**Band gap, density and mean nearest-neighbour distance of crystals of space group P2/m**

Calculated values only: band gap, density and mean nearest-neighbour distance of 10 crystals of space group P2/m, obtained with SIESTA at the PBE+D3 level. Unlike the other columns, the mean atomic mass needs no calculation, only the formula.

| crystal | band gap (eV) | density (g/cm³) | mean nearest-neighbour distance (Å) | mean atomic mass (u) |
|---|---|---|---|---|
| BaCaMg4P4 | 1.25 | 2.864 | 2.683 | 40 |
| Zn2GaAgO4 | 0.60 | 6.746 | 2.028 | 47 |
| BaCaMg4Sb4 | 0.86 | 4.197 | 2.960 | 76 |
| BiSbTe3 | 0.21 | 6.859 | 3.085 | 143 |
| BiSbTe2Se | 0.00 | 6.965 | 3.041 | 133 |
| BaCaMg4Bi4 | 0.43 | 5.781 | 3.028 | 111 |
| Mg4As2BrCl | 0.59 | 3.368 | 2.731 | 45 |
| InAgI4 | 0.47 | 5.585 | 2.974 | 122 |
| Cd4SiSnO8 | 0.56 | 7.074 | 2.063 | 52 |
| BaCaMg4As4 | 1.22 | 3.818 | 2.762 | 57 |

Crystals with a larger mean nearest-neighbour distance mostly have a higher mean atomic mass as well, though not in every case. BaCaMg4P4 and Zn2GaAgO4 go against this: BaCaMg4P4 has the larger mean nearest-neighbour distance (2.683 Å against 2.028 Å), yet its mean atomic mass is lower, 40 u against 47 u. Likewise for Mg4As2BrCl against Cd4SiSnO8: the mean nearest-neighbour distance of Mg4As2BrCl is larger, 2.731 Å against 2.063 Å, yet its mean atomic mass is lower, 45 u against 52 u. Going down the group, with one element exchanged at each step, the mean nearest-neighbour distance rises every time: BaCaMg4P4 2.683 Å, BaCaMg4As4 2.762 Å, BaCaMg4Sb4 2.960 Å, BaCaMg4Bi4 3.028 Å. Compare BaCaMg4Sb4 and InAgI4. Their mean nearest-neighbour distances almost match (2.960 Å, 2.974 Å), while their mean atomic masses differ clearly (76 u, 122 u). Of all entries, BiSbTe3 has the largest mean nearest-neighbour distance (3.085 Å) and Zn2GaAgO4 the smallest (2.028 Å). Measured band gaps are usually larger than those from PBE+D3.